Point defects in crystals that contain tin and their density of states near the Fermi level, change in volume per atom and distance to the site's neighbours

This table covers 11 point defects in crystals that contain tin. For each, it gives the density of states near the Fermi level, change in volume per atom and distance to the site's neighbours. We calculated them with PBEsol in VASP.

| crystal | crystal structure | defect | DOS within 0.4 eV of the Fermi level (states/eV per atom) | change in volume (%) | mean distance to neighbours (Å) |
|---|---|---|---|---|---|
| SiSn2C | P-4m2 | Ga-doped, cell of 32 atoms | 0.203 | -1.69 | 2.259 |
| Ge3Sn | P6_3mc | 12.5% Al | 0.120 | -1.45 | 2.476 |
| GeSn | R-3m | 25% P | 0.214 | -0.96 | 2.542 |
| CuAg2Sn | Pmmn | 25% In | 0.281 | -0.57 | 2.874 |
| Si4Ge3Sn | P3m1 | Sb-doped, cell of 32 atoms | 0.131 | 0.03 | 2.580 |
| Si5GeSn2 | R3m | 5% Ga | 0.106 | 0.08 | 2.556 |
| CaSnPb2 | P4/mmm | 25% Sr | 0.408 | 1.23 | 3.452 |
| CuAuSn2 | P3m1 | 16.7% Pb | 0.335 | 1.65 | 2.815 |
| Si2GeSn | P3m1 | 25% Bi | 0.218 | 1.74 | 2.690 |
| Fe3Sn | P6_3/mmc | 25% Pb | 0.735 | 1.83 | 2.729 |
| Si5Ge2Sn3 | Cm | 20% Sb | 0.304 | 7.57 | 2.671 |

Crystals with a higher density of states near the Fermi level mostly have a larger distance to the site's neighbours as well. Ga-doped SiSn2C and Si5GeSn2 with 5% Ga break the pattern. The density of states near the Fermi level is 0.203 states/eV per atom for Ga-doped SiSn2C and 0.106 states/eV per atom for Si5GeSn2 with 5% Ga. The distance to the site's neighbours is 2.259 Å for Ga-doped SiSn2C and 2.556 Å for Si5GeSn2 with 5% Ga, so that of Ga-doped SiSn2C is smaller. GeSn with 25% P and Sb-doped Si4Ge3Sn are another exception. GeSn with 25% P has the higher density of states near the Fermi level, with 0.214 states/eV per atom against 0.131 states/eV per atom. Yet its distance to the site's neighbours is smaller than that of Sb-doped Si4Ge3Sn, with 2.542 Å against 2.580 Å.